Table of defect formation energy and maximum shift of a host atom for arsenic interstitials in crystals that contain arsenic

10 arsenic interstitials in crystals that contain arsenic listed. Their defect formation energy and maximum shift of a host atom were calculated with PET-OMat-S, run in UPET.

| crystal | crystal structure | defect | defect formation energy (eV) | max. shift of a host atom (Å) |
|---|---|---|---|---|
| InPd5As | P4/mmm | As interstitial, cell of 29 atoms | 1.63 | 0.1 |
| Ti4As3 | I-43d | As interstitial, cell of 29 atoms | 4.59 | 0.8 |
| ScAlInAs3 | P3m1 | As interstitial, cell of 25 atoms | 1.28 | 0.8 |
| GaAs | I-4m2 | As interstitial, −2% biaxial strain in the (001) plane, cell of 33 atoms | 3.25 | 1.0 |
| In2AsP | P-4m2 | As interstitial, cell of 33 atoms | 2.44 | 1.2 |
| Sr2As | I4/mmm | As interstitial, cell of 31 atoms | -0.91 | 1.2 |
| Ga3InAs4 | P-43m | As interstitial, cell of 33 atoms | 2.58 | 1.3 |
| AlGa3As3P | Amm2 | As interstitial, cell of 33 atoms | 3.17 | 1.3 |
| AlGa4InAs6 | P3m1 | As interstitial, cell of 37 atoms | 2.44 | 1.4 |
| GaB6As | C2 | As interstitial, cell of 33 atoms | 1.71 | 2.2 |

Defect formation energy and maximum shift of a host atom do not follow each other here in any clear way. For defect formation energy, the As interstitial in Ti4As3 is at the top with 4.59 eV and the As interstitial in Sr2As at the bottom with -0.91 eV. Defects: neutral. Energies: atoms exchanged with the pure elements.